Summary of band gaps in crystals of space group R-3m

r2SCAN+D3(BJ) calculations in GPAW give the band gaps shown below for 16 crystals of space group R-3m. Structures were relaxed beforehand with r2SCAN. The mean atomic mass is taken from the formula rather than computed.

| crystal | band gap (eV) | mean atomic mass (u) |
|---|---|---|
| B | 1.61 | 11 |
| LiN3 | 4.00 | 12 |
| NaHF2 | 7.86 | 15 |
| NaN3 | 4.42 | 16 |
| KN3 | 4.71 | 20 |
| K2CaC2O6 | 5.14 | 22 |
| K2SrC2O6 | 4.53 | 26 |
| RbN3 | 4.47 | 32 |
| Zn2Al3InO8 | 3.46 | 32 |
| K4ZnP2 | 1.34 | 41 |
| GaCuO2 | 1.23 | 41 |
| Rb2LiInCl6 | 4.00 | 51 |
| CsGa7 | 0.00 | 78 |
| Cs4SeS | 2.23 | 107 |
| Cd | 0.00 | 112 |
| Bi | 0.00 | 209 |

Broadly, a crystal with a higher mean atomic mass has a smaller band gap. One case against the tendency is K2SrC2O6 versus B: mean atomic mass 26 u against 11 u, but band gap 4.53 eV against 1.61 eV, so the band gap of K2SrC2O6 is larger. The series LiN3 4.00 eV, NaN3 4.42 eV, KN3 4.71 eV, RbN3 4.47 eV gives a band gap that rises at some steps and falls at others.